## Computed volume per atom and elastic constant C44 across crystals of space group R3

For 12 crystals of space group R3, we calculated the volume per atom and elastic constant C44 with PET-MAD-S 1.6 as implemented in UPET.

```
crystal,volume per atom (Å³),C44 (GPa)
Na7Pt4Sb,25.5,7
Pt4Pb7Sb,25.5,13
ZrCdAu6Se6,25.4,19
AlGa5As6,22.9,33
Al7As6P,22.6,36
NaLiTaVO6,10.6,37
LuGaO3,11.9,40
Ga7As3P4,21.3,40
Ru4SiGe3,14.1,57
YGaIn2O6,12.2,66
Zr3Si3N8,11.7,74
Ga2BN3,9.3,119
```

The volume per atom mostly decreases as the elastic constant C44 increases, so a higher elastic constant C44 usually means a smaller volume per atom. Ru4SiGe3 and NaLiTaVO6 run against this tendency. Ru4SiGe3 has the higher elastic constant C44 of the two (57 GPa against 37 GPa), yet its volume per atom is larger (14.1 Å³ against 10.6 Å³). Across the table, the elastic constant C44 spans from 7 GPa for Na7Pt4Sb up to 119 GPa for Ga2BN3. Calculations of this kind do not show whether all of these crystals can be made. Some of them exist only on paper.